**Point defects in crystals that contain indium: maximum atomic spin moment, distance to the site's neighbours and change in volume per atom**

Below are 11 point defects in crystals that contain indium. For each one the table gives the maximum atomic spin moment, distance to the site's neighbours and change in volume per atom, as calculated with r2SCAN in the unnamed code.

| crystal | crystal structure | defect | max. spin moment of an atom (μB) | mean distance to neighbours (Å) | change in volume (%) |
|---|---|---|---|---|---|
| AlGa4InN6 | Cm | C-doped, cell of 36 atoms | 0.288 | 2.00 | 0.7 |
| Sc3InN4 | Pmm2 | Mn-doped, +2% biaxial strain in the (001) plane, cell of 32 atoms | 3.372 | 2.13 | −0.6 |
| InN | zinc blende | Ag-doped, cell of 32 atoms | 0.369 | 2.24 | 0.2 |
| ScGaIn2O6 | R3 | Pb-doped, cell of 40 atoms | 0.132 | 2.30 | 3.4 |
| InCuO2 | R-3m | Hg-doped, cell of 28 atoms | 0.126 | 2.38 | 1.7 |
| In6SbAs2P3 | P31m | Fe-doped, cell of 36 atoms | 3.452 | 2.46 | −1.4 |
| Al5In2As4P3 | R3m | Si-doped, cell of 42 atoms | 0.169 | 2.47 | 0.7 |
| InHgAsSe | R3m | Ti-doped, cell of 28 atoms | 0.754 | 2.51 | −1.0 |
| Li2In2SeS3 | C2 | 8.33% P | 0.444 | 2.57 | 0.7 |
| InNi | CsCl type | 6.25% Co | 1.464 | 2.71 | 0.2 |
| In | I4/mmm | 3.12% Gd | 7.326 | 3.33 | −0.3 |

A larger maximum atomic spin moment mostly comes with a smaller change in volume per atom in this table, though not in every case. Counterexample: In with 3.12% Gd, maximum atomic spin moment 7.326 μB, change in volume per atom −0.3 %, against Ti-doped InHgAsSe, maximum atomic spin moment 0.754 μB, change in volume per atom −1.0 %. The maximum atomic spin moment is larger for In with 3.12% Gd, the change in volume per atom larger. The largest change in volume per atom in the table belongs to Pb-doped ScGaIn2O6 (3.4 %). The smallest change in volume per atom belongs to Fe-doped In6SbAs2P3 (−1.4 %).